The table below holds the work function and surface energy of 12 films with (11-20) faces. All values were calculated with PBEsol in GPAW 26.7.0.

| crystal | crystal structure | film | work function (eV) | surface energy (J/m²) |
|---|---|---|---|---|
| BeGeAs2(11-20) | P3m1 | 5.7 Å | 5.3 | 0.78 |
| IrRu(11-20) | R-3m | 8.0 Å | 4.7 | 3.41 |
| NaSnS2(11-20) | R-3m | 5.8 Å | 4.6 | 0.40 |
| AlAgAu(11-20) | R3m | 7.4 Å | 4.5 | 1.11 |
| Al2Ni(11-20) | P-3m1 | 5.6 Å | 4.4 | 1.61 |
| CoCuSn(11-20) | P6_3/mmc | 4.2 Å | 4.3 | 0.92 |
| NbVN2(11-20) | P-6m2 | 8.6 Å | 4.0 | 2.81 |
| ZrVWC2(11-20) | R3m | 4.6 Å | 3.5 | 3.07 |
| LuMg(11-20) | WC type | 4.9 Å | 3.3 | 0.97 |
| Lu(11-20) | hcp | 5.2 Å | 3.0 | 1.26 |
| SrMg2CO(11-20) | P3m1 | 7.5 Å | 2.9 | 0.87 |
| NaMoO2(11-20) | R-3m | 7.1 Å | 2.5 | 1.30 |

At the extremes of surface energy stand IrRu(11-20) with 3.41 J/m² and NaSnS2(11-20) with 0.40 J/m². The values of surface energy and work function in the table appear unrelated.